## Maximum zone-centre phonon frequency without LO shift and bulk modulus for a set of crystals of three elements

I ran PET-OMat-S calculations in UPET 0.3.1 for 11 crystals of three elements, and the table below gives the maximum zone-centre phonon frequency without LO shift and bulk modulus that came out of them.

```
crystal   structure  max. phonon at Γ, no LO shift (cm⁻¹)  bulk modulus (GPa)
Y2GaN3       I4/mmm                                694.08               143.3
HfWN2           P-6                                677.54               282.5
Ta2NbC3       P-6m2                                668.51               232.3
TaGeC2          R3m                                655.36               167.6
Zr5Hf2N7       C2/m                                503.52               239.8
TiVSi4       P2_1/m                                446.62               140.8
AlGa4Sb5        I-4                                294.49                46.7
Pd2SiGe        P4mm                                286.69               133.9
HfCrAs4          Cm                                283.90               121.4
Mn2Ni5Pt     P4/mmm                                274.81               167.1
Mn2TeS           Cm                                264.51                36.5
```

The bulk modulus and the maximum zone-centre phonon frequency without LO shift broadly go together here, so that a higher bulk modulus usually comes with a higher maximum zone-centre phonon frequency without LO shift. An example that does not follow the pattern is Zr5Hf2N7, whose bulk modulus of 239.8 GPa exceeds the 143.3 GPa of Y2GaN3, while the maximum zone-centre phonon frequency without LO shift of Zr5Hf2N7 (503.52 cm⁻¹) is lower than that of Y2GaN3 (694.08 cm⁻¹). No crystal in the table has a maximum zone-centre phonon frequency without LO shift above that of Y2GaN3, which is 694.08 cm⁻¹, or below that of Mn2TeS, which is 264.51 cm⁻¹.